Films that contain zinc: electron affinity, mean nearest-neighbour distance and surface energy

We report here the electron affinity, mean nearest-neighbour distance and surface energy of 16 films that contain zinc. Each value comes from a PBE calculation run in VASP 6.6.1.

| crystal | crystal structure | film | electron affinity (eV) | mean nearest-neighbour distance (Å) | surface energy (J/m²) |
|---|---|---|---|---|---|
| ZnO(110) | rock salt | 6.1 Å | 5.21 | 2.02 | 1.3 |
| ZnGeN2(11-20) | R3m | 8.1 Å | 5.07 | 1.86 | 1.1 |
| ZnP2O6(001) | C2/c | 9.5 Å | 4.83 | 1.58 | 0.9 |
| ZnF2(001) | rutile | 6.3 Å | 4.45 | 1.95 | 0.5 |
| MgZn4S5(11-20) | R3m | 5.8 Å | 3.43 | 2.31 | 0.4 |
| ZnSe(110) | zinc blende | 6.1 Å | 3.80 | 2.43 | 0.3 |
| Zn6Se5S(010) | Cm | 12.1 Å | 4.02 | 2.41 | 0.3 |
| MgZn4Te5(11-20) | R3m | 6.6 Å | 3.52 | 2.65 | 0.3 |
| Zn3Cd2S5(11-20) | R3m | 4.0 Å | 3.64 | 2.33 | 0.2 |
| Zn5TeSeS3(100) | Imm2 | 4.0 Å | 3.34 | 2.32 | 0.2 |
| ZnCd2Te3(100) | I-4m2 | 6.9 Å | 3.77 | 2.74 | 0.2 |
| MgZn2CdTe4(010) | Cm | 9.0 Å | 3.63 | 2.68 | 0.2 |
| MgZnCd2Te4(010) | Cm | 9.2 Å | 3.74 | 2.73 | 0.2 |
| ZnCd2SeS2(11-20) | P3m1 | 4.1 Å | 3.80 | 2.41 | 0.2 |
| MgZn4Te4Se(100) | Imm2 | 4.4 Å | 3.58 | 2.56 | 0.2 |
| ZnHg4Te5(100) | I-4m2 | 7.0 Å | 4.20 | 2.78 | 0.1 |

At the upper end of the mean nearest-neighbour distance column stands ZnHg4Te5(100) with 2.78 Å. At the lower end stands ZnP2O6(001) with 1.58 Å. When the crystals are compared pairwise, the one with the higher surface energy mostly has the smaller mean nearest-neighbour distance. Against this trend, MgZn4Te5(11-20) has a higher surface energy than Zn3Cd2S5(11-20) (0.3 J/m² versus 0.2 J/m²), and still the mean nearest-neighbour distance of MgZn4Te5(11-20) is larger: 2.65 Å against 2.33 Å.